**Table of formation energy, volume per atom, band gap on the k-point mesh and maximum atomic spin moment for crystals that contain oxygen**

Calculations with PBE+U in VASP gave the formation energy, volume per atom, band gap on the k-point mesh and maximum atomic spin moment of 6 crystals that contain oxygen, which are listed in the table. A gap below 0.1 eV counts as zero.

| crystal | formation energy (eV/atom) | volume per atom (Å³) | gap on the k-point mesh (eV) | max. spin moment of an atom (μB) |
|---|---|---|---|---|
| TaFeO4 (I4_1md) | -2.664 | 11.45 | 2.30 | 4.30 |
| Na5Mn4FeO10 (R-3m) | -1.912 | 11.21 | 0.00 | 4.30 |
| NaCrSnO4 (Imma) | -2.185 | 12.84 | 2.35 | 2.98 |
| VTl2NiO4 (Imma) | -1.241 | 13.75 | 0.00 | 1.75 |
| Ca3InNiO6 (R-3c) | -2.467 | 12.41 | 0.00 | 1.44 |
| La3VO7 (Cmcm) | -3.464 | 14.40 | 1.76 | 0.00 |

In most pairs of crystals, the one with the larger maximum atomic spin moment had the smaller volume per atom. Not every pair followed it. NaCrSnO4 had a larger maximum atomic spin moment than Ca3InNiO6 (2.98 μB against 1.44 μB), but a volume per atom of 12.84 Å³, which was larger than the 12.41 Å³ of Ca3InNiO6.